Crystals of space group P3m1, minimum direct gap, effective hole mass and formation energy

The table gives minimum direct gap, effective hole mass and formation energy for 6 crystals of space group P3m1, calculated with PBE+D3(BJ) in VASP.

| crystal | minimum direct gap (eV) | hole mass (mₑ) | formation energy (eV/atom) |
|---|---|---|---|
| Sn5Se3S7 | 0.86 | 0.563 | -0.47 |
| Sn3Se4S2 | 0.88 | 0.635 | -0.41 |
| Ga8Se5S3 | 1.02 | 0.285 | -0.61 |
| Hf5SeS9 | 1.32 | 0.303 | -1.66 |
| Ga7InS8 | 1.34 | 0.395 | -0.69 |
| Al8Se7S | 2.10 | 0.436 | -0.68 |

Crystals with a larger minimum direct gap mostly have a lower formation energy. Al8Se7S and Hf5SeS9 go against this tendency. The minimum direct gap of Al8Se7S is 2.10 eV and that of Hf5SeS9 is 1.32 eV, but the formation energy of Al8Se7S, -0.68 eV/atom, is higher than that of Hf5SeS9, -1.66 eV/atom.